Calculated Fermi velocity and density of states near the Fermi level for crystals of three elements

We consider 13 crystals of three elements. Their Fermi velocity and density of states near the Fermi level were computed in FLEUR MaX-R8.1 at the PW91 level and are listed below. A prior relaxation with PBE provided the crystal structures. Unlike the other columns, the mean atomic mass requires no calculation. The formula determines it.

```
crystal     structure  mean Fermi velocity (×10⁵ m/s)  mean atomic mass (u)  DOS within 0.2 eV of the Fermi level (states/eV per atom)
CuAgSn2         P-3m1                          10.214                102.21                                                      0.361
LuInCu2       Heusler                           7.189                104.22                                                      0.355
TiTaC2           R-3m                           6.598                 63.21                                                      0.304
ZrTiN2           R-3m                           6.521                 41.78                                                      0.410
TaWN2            Imm2                           5.330                 98.20                                                      0.356
TaWN2            Pmm2                           5.017                 98.20                                                      0.404
InNi2Sb          Immm                           4.851                 88.49                                                      0.558
ZrWS2            Pmm2                           4.617                 84.80                                                      0.546
GeSnPb2          P3m1                           3.924                151.44                                                      0.310
TiAlRu2       Heusler                           3.308                 69.25                                                      0.903
MnFeB2           Amm2                           2.988                 33.10                                                      0.540
NiPtRu2          C2/m                           2.963                113.98                                                      1.493
TiFeP    half-Heusler                           1.872                 44.90                                                      1.548
```

- On the whole, the density of states near the Fermi level is lower where the Fermi velocity is higher. This is a tendency, not a law.
- Compare ZrTiN2 and GeSnPb2. The Fermi velocity of ZrTiN2 is higher, at 6.521 ×10⁵ m/s against 3.924 ×10⁵ m/s. Yet its density of states near the Fermi level is higher: 0.410 states/eV per atom against 0.310 states/eV per atom.
- At the top of the range lies CuAgSn2, with a Fermi velocity of 10.214 ×10⁵ m/s. At the bottom lies TiFeP, with 1.872 ×10⁵ m/s.